## A comparison of minimum optical phonon frequency, density and transverse speed of sound among crystals of four elements

Here we give the minimum optical phonon frequency, density and transverse speed of sound for 12 crystals of four elements. These are calculated values, obtained with PET-OMat-S in UPET. Keep in mind that the mean atomic mass is taken from the formula and is not an output of the calculations.

| crystal | min. optical phonon at Γ (cm⁻¹) | mean atomic mass (u) | density (g/cm³) | transverse speed of sound (km/s) |
|---|---|---|---|---|
| Ba2LaAl3O9 (P-3m1) | 90 | 42.57 | 5.927 | 3.498 |
| Co2NiRuSi8 (Cmmm) | 59 | 41.86 | 5.105 | 2.929 |
| Li4SiGeSe6 (Cm) | 50 | 50.19 | 3.466 | 1.992 |
| V2NiMoSi2 (R3m) | 117 | 52.12 | 6.147 | 2.356 |
| MnFe3Pd2Pt2 (Pmmm) | 82 | 103.18 | 12.183 | 2.097 |
| Al3NiRhRu (P4mm) | 116 | 57.27 | 7.279 | 3.741 |
| Al2RuBiO6 (R3) | 127 | 46.00 | 7.092 | 3.233 |
| TiNbVSi6 (P2) | 138 | 40.03 | 4.766 | 4.953 |
| AlB2AsP2 (I-4m2) | 159 | 30.91 | 3.351 | 4.942 |
| CrMoC2S2 (P2/m) | -342 | 39.35 | 4.866 | 4.096 |
| Ti2V2Si3Ge (Pmmm) | 23 | 44.31 | 5.177 | 3.090 |
| HfTa2VO8 (C222) | 72 | 59.94 | 7.383 | 2.689 |

There is a general trend for the mean atomic mass to fall as the transverse speed of sound rises, although it does not hold for every crystal. The rule does not hold for every pair. Although Al3NiRhRu has the higher transverse speed of sound (3.741 km/s, compared with 2.929 km/s for Co2NiRuSi8), its mean atomic mass of 57.27 u is higher than the 41.86 u of Co2NiRuSi8. The same kind of exception appears for HfTa2VO8 and Li4SiGeSe6. With 2.689 km/s, HfTa2VO8 has a higher transverse speed of sound than Li4SiGeSe6, which has 1.992 km/s. Even so, the mean atomic mass of HfTa2VO8 (59.94 u) is higher than that of Li4SiGeSe6 (50.19 u). Of all the crystals in the table, TiNbVSi6 has the highest transverse speed of sound (4.953 km/s) and Li4SiGeSe6 has the lowest transverse speed of sound (1.992 km/s). Some frequencies in the table are listed as negative. By convention, these are imaginary frequencies, and they show that the structure, as given, is not stable.